The table below lists the minimum optical phonon frequency and maximum zone-centre phonon frequency without LO shift of 8 crystals of space group Amm2 that contain oxygen, calculated with MACE-MPA-0+D3(BJ) in MACE 0.3.16.

```json
[
  {"crystal": "Sc4ZrHfO10", "min. optical phonon at Γ (cm⁻¹)": 103, "max. phonon at Γ, no LO shift (cm⁻¹)": 727},
  {"crystal": "SrCaSn2O6", "min. optical phonon at Γ (cm⁻¹)": -92, "max. phonon at Γ, no LO shift (cm⁻¹)": 764},
  {"crystal": "MgPbO2", "min. optical phonon at Γ (cm⁻¹)": 62, "max. phonon at Γ, no LO shift (cm⁻¹)": 495},
  {"crystal": "Zr3GeO8", "min. optical phonon at Γ (cm⁻¹)": -37, "max. phonon at Γ, no LO shift (cm⁻¹)": 747},
  {"crystal": "Sr2ZrPbO6", "min. optical phonon at Γ (cm⁻¹)": -27, "max. phonon at Γ, no LO shift (cm⁻¹)": 708},
  {"crystal": "Ca2TaBiO6", "min. optical phonon at Γ (cm⁻¹)": -45, "max. phonon at Γ, no LO shift (cm⁻¹)": 854},
  {"crystal": "ZnSnO3", "min. optical phonon at Γ (cm⁻¹)": -44, "max. phonon at Γ, no LO shift (cm⁻¹)": 681},
  {"crystal": "Ba2CaTi3O9", "min. optical phonon at Γ (cm⁻¹)": -74, "max. phonon at Γ, no LO shift (cm⁻¹)": 811}
]
```

An inverse relation between maximum zone-centre phonon frequency without LO shift and minimum optical phonon frequency is apparent. Crystals whose maximum zone-centre phonon frequency without LO shift is higher generally have a lower minimum optical phonon frequency, though not in every case. Sc4ZrHfO10 and ZnSnO3 go against this tendency. Sc4ZrHfO10 has the higher maximum zone-centre phonon frequency without LO shift of the two (727 cm⁻¹ against 681 cm⁻¹). Yet its minimum optical phonon frequency is higher: 103 cm⁻¹ against -44 cm⁻¹.

The phonon frequencies are tabulated with imaginary values given as negative numbers. Any such value means that the structure, in this form, is not stable. These calculations do not indicate whether each crystal can be produced. Some of the crystals considered exist only on paper.